### Net spin moment per atom outside the frozen 4f shells and volume per atom of crystals that contain iron

For 17 crystals that contain iron, the net spin moment per atom outside the frozen 4f shells and volume per atom were calculated with PBE in VASP, and the table gathers the results. The mean atomic mass is not a calculated result. It follows directly from the chemical formula.

| crystal | structure | net moment per atom, without frozen 4f (μB) | volume per atom (Å³) | mean atomic mass (u) |
|---|---|---|---|---|
| NdAl10Fe2 | Cmcm | 0.00 | 15.90 | 40.4 |
| NdFe9Si4 | I4/mcm | 0.78 | 12.57 | 54.2 |
| TmFe6Si2Ge4 | Cmcm | 0.68 | 13.46 | 65.4 |
| DyTmFe8C2 | P6/mmm | 1.14 | 12.42 | 66.9 |
| Dy8Fe2Rh3B12 | C2/m | 0.10 | 14.17 | 74.0 |
| RbNdFe4As4 | P4/mmm | 0.00 | 19.49 | 75.3 |
| TbFe4As2 | P4_2/mnm | 1.05 | 14.48 | 76.0 |
| Pr3AlFeNi7 | P6_3/mmc | 0.28 | 15.89 | 76.4 |
| TmAlFe2 | Pnma | 0.94 | 16.64 | 76.9 |
| Dy2Fe2PtSi5 | Ibam | 0.00 | 15.58 | 77.2 |
| Dy2Fe3Pd9P7 | Pm | 0.13 | 15.24 | 79.4 |
| Sm11Mg9Fe4 | Cmmm | 0.19 | 25.67 | 87.3 |
| TbHf3Zn11Fe | P4mm | 0.12 | 17.02 | 91.8 |
| LaSmFe2Sn4 | Cmcm | 0.00 | 23.78 | 109.5 |
| Dy9Fe2P4 | P4/mbm | 0.07 | 22.00 | 113.2 |
| Nd2Fe2Pb | P4/mbm | 0.77 | 23.22 | 121.5 |
| Tm12In2Fe3 | I4/mmm | 0.01 | 25.30 | 142.6 |

A higher mean atomic mass generally goes with a larger volume per atom here, although individual crystals may not follow it. Dy2Fe3Pd9P7 and RbNdFe4As4 do not fit the pattern. The mean atomic mass of Dy2Fe3Pd9P7, 79.4 u, is higher than that of RbNdFe4As4, 75.3 u, but its volume per atom is smaller: 15.24 Å³ versus 19.49 Å³. Dy8Fe2Rh3B12 and RbNdFe4As4 have nearly the same mean atomic mass, 74.0 u and 75.3 u, yet their volumes per atom differ clearly: 14.17 Å³ against 19.49 Å³. A mean volume per atom of 13.87 Å³ for the 3 crystals that contain silicon stands against 18.66 Å³ for all the others. No other crystal in the table reaches the volume per atom of Sm11Mg9Fe4, 25.67 Å³, and none falls below that of DyTmFe8C2, 12.42 Å³.